## Formation energy and band gap calculated for crystals of space group C2/m that contain iodine

For 10 crystals of space group C2/m that contain iodine, the formation energy and band gap are given in the following table. The values were obtained from calculations with PBE+D3(BJ) in GPAW 26.7.0. The mean atomic mass is not calculated in the same way as the other columns. It is obtained from the formula alone.

```json
[
  {"crystal": "CaMg2I6", "mean atomic mass (u)": 94, "formation energy (eV/atom)": -1.575, "band gap (eV)": 3.5},
  {"crystal": "MgCdI4", "mean atomic mass (u)": 107, "formation energy (eV/atom)": -1.131, "band gap (eV)": 2.2},
  {"crystal": "LiBiI4", "mean atomic mass (u)": 121, "formation energy (eV/atom)": -1.026, "band gap (eV)": 2.0},
  {"crystal": "AlCuI4", "mean atomic mass (u)": 100, "formation energy (eV/atom)": -0.678, "band gap (eV)": 0.4},
  {"crystal": "ScAuI4", "mean atomic mass (u)": 125, "formation energy (eV/atom)": -1.040, "band gap (eV)": 0.3},
  {"crystal": "Ni2CuI6", "mean atomic mass (u)": 105, "formation energy (eV/atom)": -0.396, "band gap (eV)": 0.0},
  {"crystal": "Sb4As3I3", "mean atomic mass (u)": 109, "formation energy (eV/atom)": 0.019, "band gap (eV)": 0.0},
  {"crystal": "YCI", "mean atomic mass (u)": 76, "formation energy (eV/atom)": -1.105, "band gap (eV)": 0.0},
  {"crystal": "Ni3CuI8", "mean atomic mass (u)": 105, "formation energy (eV/atom)": -0.403, "band gap (eV)": 0.0},
  {"crystal": "GaCuI4", "mean atomic mass (u)": 107, "formation energy (eV/atom)": -0.554, "band gap (eV)": 0.0}
]
```

For the 4 crystals that contain copper, the band gap averages 0.1 eV. The remaining crystals average 1.3 eV. In general, the formation energy tends to be lower where the band gap is larger. This is a tendency, not a strict rule. Not all crystals follow the trend, as AlCuI4 and YCI show. The band gap is larger for AlCuI4 (0.4 eV versus 0.0 eV), but the formation energy of AlCuI4, -0.678 eV/atom, is higher than that of YCI, -1.105 eV/atom.